Values of elastic constant C12 and shear modulus in elemental crystals

Calculated elastic constant C12 and shear modulus (method WC, code GPAW 26.7.0) are tabulated for 13 elemental crystals.

| crystal | C12 (GPa) | shear modulus (GPa) |
|---|---|---|
| Ni (fcc) | 184 | 104.90 |
| Sc (fcc) | 44 | 24.49 |
| C (diamond) | 139 | 528.06 |
| Mo (bcc) | 171 | 124.70 |
| Ba (bcc) | 8 | 6.45 |
| Li (bcc) | 13 | 4.30 |
| Ir (fcc) | 255 | 237.57 |
| Hf (fcc) | 91 | 46.97 |
| Sn (diamond) | 32 | 21.79 |
| Pt (fcc) | 243 | 67.96 |
| Co (fcc) | 195 | 113.50 |
| Na (bcc) | 7 | 2.75 |
| Ta (bcc) | 169 | 69.87 |

The highest elastic constant C12 belongs to Ir and the lowest elastic constant C12 to Na. A higher shear modulus mostly goes with a higher elastic constant C12. Compare C and Pt: shear modulus 528.06 GPa and 67.96 GPa, elastic constant C12 139 GPa and 243 GPa. Despite the higher shear modulus, C has the lower elastic constant C12. Crystals that have the fcc structure, 6 in total, average 169 GPa in elastic constant C12. The remaining crystals average 77 GPa.